For 11 crystals of space group Fmm2 that contain arsenic, the lattice parameter a and lattice parameter b given below were calculated with r2SCAN in the unnamed plane-wave code.

\begin{tabular}{lrr}
\hline
crystal & a (Å) & b (Å) \\
\hline
Al2Ga2AsP3 & 7.80 & 7.8054 \\
Ga3InAs2P2 & 8.01 & 8.0302 \\
GaIn3As2P2 & 8.32 & 8.3493 \\
Ga3InSb2As2 & 8.49 & 8.5154 \\
Al6Ag2AsP3Te4 & 8.14 & 8.1462 \\
GaIn3Sb2As2 & 8.78 & 8.8313 \\
AlGaIn2As2P2 & 8.13 & 8.1845 \\
Al6Ag2As3PTe4 & 8.23 & 8.2325 \\
Al2Ga2As3P & 7.95 & 7.9518 \\
Al3BAs2P2 & 7.56 & 7.6116 \\
AlB3As2P2 & 6.92 & 6.9764 \\
\hline
\end{tabular}

GaIn3Sb2As2 has the largest lattice parameter b in the table, at 8.8313 Å, and AlB3As2P2 the smallest, at 6.9764 Å. Crystals with a larger lattice parameter b tend to have a larger lattice parameter a as well. AlGaIn2As2P2 is an exception: its lattice parameter b is larger than that of Al6Ag2AsP3Te4 (8.1845 Å against 8.1462 Å), yet its lattice parameter a is smaller (8.13 Å against 8.14 Å).